Calculated values of the maximum zone-centre phonon frequency without LO shift and lattice parameter a are reported here for 13 crystals with the cubic Laves structure. All calculations used LDA as implemented in SIESTA.

| crystal | max. phonon at Γ, no LO shift (cm⁻¹) | a (Å) |
|---|---|---|
| TiV2 | 346.0 | 6.9604 |
| MgCu2 | 344.2 | 6.8355 |
| ScNi2 | 364.4 | 6.7215 |
| SrRh2 | 248.0 | 7.5653 |
| NaAg2 | 257.5 | 7.7492 |
| TiZn2 | 384.0 | 6.9394 |
| Cu2Ag | 369.6 | 6.7570 |
| ZnAu2 | 303.4 | 7.5239 |
| ScAu2 | 268.1 | 7.6274 |
| HfW2 | 282.7 | 7.4902 |
| NaCu2 | 285.8 | 6.9937 |
| HfIr2 | 278.5 | 7.2684 |
| HfMo2 | 359.5 | 7.4448 |

Among the crystals listed, NaAg2 has the largest lattice parameter a (7.7492 Å) and ScNi2 the smallest (6.7215 Å). Lattice parameter a and maximum zone-centre phonon frequency without LO shift broadly run against each other in this set, with a larger lattice parameter a usually matched by a lower maximum zone-centre phonon frequency without LO shift. ZnAu2 and HfIr2 run against this tendency. The lattice parameter a of ZnAu2 is larger (7.5239 Å against 7.2684 Å), yet its maximum zone-centre phonon frequency without LO shift is higher (303.4 cm⁻¹ against 278.5 cm⁻¹). TiZn2 and ScNi2 also do not follow the trend. The lattice parameter a is larger for TiZn2 (6.9394 Å) than for ScNi2 (6.7215 Å), while the maximum zone-centre phonon frequency without LO shift of TiZn2 (384.0 cm⁻¹) is higher than that of ScNi2 (364.4 cm⁻¹). Separating the table into the 3 crystals that contain copper and the rest gives mean values of lattice parameter a of 6.8621 Å and 7.3290 Å, respectively.